### Calculated density and volume per atom of crystals that contain nitrogen

The table lists the calculated density and volume per atom of 6 crystals that contain nitrogen, obtained with r2SCAN in VASP 6.6.1. The mean atomic mass is not a calculated result but follows from the chemical formula.

| crystal | density (g/cm³) | volume per atom (Å³) | mean atomic mass (u) |
|---|---|---|---|
| AgCSN (P6_3mc) | 3.05 | 22.552 | 41.5 |
| Si5GeN8 (I-4) | 3.93 | 9.824 | 23.2 |
| Al2Ga3SbAs3N3 (P31m) | 5.18 | 17.395 | 54.3 |
| Sc2AlInN4 (P4mm) | 5.37 | 11.119 | 36.0 |
| Zr3Ti3C2N4 (Cm) | 6.19 | 11.112 | 41.4 |
| Zr4MoN5 (Immm) | 7.55 | 11.681 | 53.1 |

Si5GeN8 has the smallest volume per atom (9.824 Å³), and AgCSN the largest (22.552 Å³). Crystals with a larger volume per atom generally have a higher mean atomic mass. AgCSN departs from this: its volume per atom is larger than that of Al2Ga3SbAs3N3 (22.552 Å³ against 17.395 Å³), yet its mean atomic mass is lower (41.5 u against 54.3 u).